The Fermi velocity and density of states near the Fermi level of 18 crystals of the WC type were calculated with PBEsol in SIESTA, and the results are collected in the following table.

| crystal | mean Fermi velocity (×10⁵ m/s) | DOS within 0.2 eV of the Fermi level (states/eV per atom) |
|---|---|---|
| FeCo | 2.562 | 1.69 |
| TaCo | 2.755 | 1.48 |
| NiAu | 2.474 | 1.40 |
| TiCo | 2.297 | 1.31 |
| TiAl | 2.965 | 1.25 |
| CuRu | 3.731 | 1.21 |
| CoPt | 3.729 | 0.97 |
| TaC | 3.789 | 0.80 |
| FePt | 3.951 | 0.79 |
| InNi | 5.135 | 0.58 |
| CrP | 3.950 | 0.54 |
| SiSb | 12.738 | 0.50 |
| WP | 6.931 | 0.38 |
| AgSn | 12.321 | 0.35 |
| AlP | 11.295 | 0.32 |
| InCu | 10.420 | 0.30 |
| GaN | 4.937 | 0.29 |
| WGe | 5.008 | 0.29 |

Broadly speaking, the crystals with a higher Fermi velocity are those with a lower density of states near the Fermi level, though the link is a tendency rather than a rule. One exception is SiSb compared with GaN. Its Fermi velocity of 12.738 ×10⁵ m/s exceeds the 4.937 ×10⁵ m/s of GaN, while its density of states near the Fermi level of 0.50 states/eV per atom is higher than the 0.29 states/eV per atom of GaN. A second exception appears when AgSn is compared with WGe. AgSn has the higher Fermi velocity (12.321 ×10⁵ m/s against 5.008 ×10⁵ m/s), yet its density of states near the Fermi level of 0.35 states/eV per atom is higher than the 0.29 states/eV per atom found for WGe.